## Zinc-doped crystals: substitution energy and distance to the site's neighbours

The following table gives substitution energy and distance to the site's neighbours for 9 zinc-doped crystals. Each value is a calculated one. The method is SevenNet-0, and the program is SevenNet 0.13.0.

| crystal | crystal structure | defect | substitution energy (eV) | mean distance to neighbours (Å) |
|---|---|---|---|---|
| FeNi3 | Cu3Au type | Zn-doped, cell of 32 atoms | -0.3 | 2.5131 |
| Cd2HgTe3 | Pm | Zn-doped, cell of 24 atoms | 0.1 | 2.7209 |
| Al | fcc | Zn-doped, cell of 27 atoms | 0.1 | 2.8455 |
| TiAl3 | Cu3Au type | Zn-doped, cell of 32 atoms | 0.2 | 2.8102 |
| Sc3In | Cu3Au type | Zn-doped, cell of 32 atoms | 0.8 | 3.1622 |
| Al2GaCo2 | P3m1 | Zn-doped, cell of 30 atoms | 1.2 | 2.4579 |
| AlGaIn2N4 | P2_1 | Zn-doped, cell of 32 atoms | 1.5 | 2.0899 |
| Al2GaInN4 | P-42m | Zn-doped, cell of 32 atoms | 1.6 | 2.0762 |
| TaNbAl2O8 | Cm | Zn-doped, cell of 36 atoms | 5.5 | 2.0901 |

The distance to the site's neighbours tends to fall as the substitution energy rises. When the substitution energy is higher, the distance to the site's neighbours is mostly smaller. Zn-doped Sc3In and Zn-doped FeNi3 break the pattern. The substitution energy is 0.8 eV for Zn-doped Sc3In and -0.3 eV for Zn-doped FeNi3. The distance to the site's neighbours is 3.1622 Å for Zn-doped Sc3In and 2.5131 Å for Zn-doped FeNi3, so that of Zn-doped Sc3In is larger. Zn-doped TaNbAl2O8 has the highest substitution energy in the table, 5.5 eV. Zn-doped FeNi3 has the lowest, -0.3 eV. All defects are neutral, and their energies refer to exchange of atoms with the pure elements.